The table lists distance to the site's neighbours, density of states near the Fermi level and change in volume per atom for 11 nitrogen-doped crystals, calculated with PBEsol in Quantum ESPRESSO 7.5.

| crystal | crystal structure | defect | mean distance to neighbours (Å) | DOS within 0.4 eV of the Fermi level (states/eV per atom) | change in volume (%) |
|---|---|---|---|---|---|
| VO2 | P4_2/mnm | N-doped, cell of 24 atoms | 1.850 | 0.54 | 0.1 |
| Tl2CO | P3m1 | N-doped, cell of 36 atoms | 2.264 | 0.20 | -0.3 |
| IrO2 | Pa-3 | N-doped, cell of 24 atoms | 1.937 | 0.55 | -0.1 |
| KNb4O5F | P4/mmm | N-doped, cell of 33 atoms | 2.038 | 0.29 | -0.1 |
| RuO2 | P4_2/mnm | N-doped, cell of 24 atoms | 1.882 | 0.67 | 0.4 |
| LiTiO2 | R-3m | N-doped, cell of 28 atoms | 2.038 | 0.39 | 0.8 |
| Ti4AlInC2 | P-6m2 | N-doped, cell of 32 atoms | 2.080 | 0.37 | -0.7 |
| NbSi2C3 | P3m1 | N-doped, cell of 24 atoms | 1.974 | 0.37 | -0.9 |
| Si5C | I-4m2 | N-doped, cell of 30 atoms | 2.049 | 0.14 | -0.1 |
| MoSiC2 | P3m1 | N-doped, cell of 48 atoms | 1.993 | 0.49 | -0.4 |
| TaC | rock salt | N-doped, cell of 32 atoms | 2.276 | 0.29 | -0.2 |

Where the distance to the site's neighbours is larger, the density of states near the Fermi level is mostly lower. An exception: the distance to the site's neighbours of N-doped TaC is larger than that of N-doped Si5C (2.276 Å against 2.049 Å), whereas its density of states near the Fermi level is higher (0.29 states/eV per atom against 0.14 states/eV per atom).